A comparison of outward shift of the neighbours, density of states near the Fermi level and maximum shift of a host atom across aluminium vacancies

The table below lists the outward shift of the neighbours, density of states near the Fermi level and maximum shift of a host atom of 7 aluminium vacancies, all calculated with r2SCAN+rVV10 in the unnamed plane-wave code.

\begin{tabular}{lrrrrr}
\hline
crystal & crystal structure & defect & mean outward shift of neighbours (Å) & DOS within 0.4 eV of the Fermi level (states/eV per atom) & max. shift of a host atom (Å) \\
\hline
Al4CoIr2 & R-3m & Al vacancy (11-fold site), cell of 27 atoms & -0.011 & 0.531 & 0.100 \\
TiNbAl6 & C2/m & Al vacancy (next to 8 Al, 1 Nb and 3 Ti), cell of 23 atoms & -0.033 & 0.447 & 0.104 \\
Al5Co4Pt & P4/mmm & Al vacancy (site 1 of 3), cell of 39 atoms & -0.045 & 0.384 & 0.084 \\
Al5NiCu & R3m & Al vacancy (site 3 of 5), cell of 27 atoms & -0.017 & 0.379 & 0.043 \\
TiAl6Mo & C2/m & Al vacancy (next to 8 Al, 2 Mo and 2 Ti), cell of 23 atoms & -0.020 & 0.358 & 0.097 \\
Al3GaIn2As6 & C2/m & Al vacancy (site 2 of 2), cell of 35 atoms & -0.103 & 0.216 & 0.741 \\
Al5Mo & R-3c & Al vacancy (next to 10 Al and 2 Mo), cell of 47 atoms & -0.065 & 0.192 & 0.184 \\
\hline
\end{tabular}

The density of states near the Fermi level ranges from 0.192 states/eV per atom for the Al vacancy in Al5Mo to 0.531 states/eV per atom for the Al vacancy in Al4CoIr2. On the whole, the outward shift of the neighbours is larger where the density of states near the Fermi level is higher, although the trend is not strict. An example of an exception is provided by the Al vacancy in TiNbAl6 and the Al vacancy in Al5NiCu. The density of states near the Fermi level is higher for the Al vacancy in TiNbAl6 (0.447 states/eV per atom) than for the Al vacancy in Al5NiCu (0.379 states/eV per atom), but the outward shift of the neighbours is smaller for the Al vacancy in TiNbAl6, at -0.033 Å against -0.017 Å.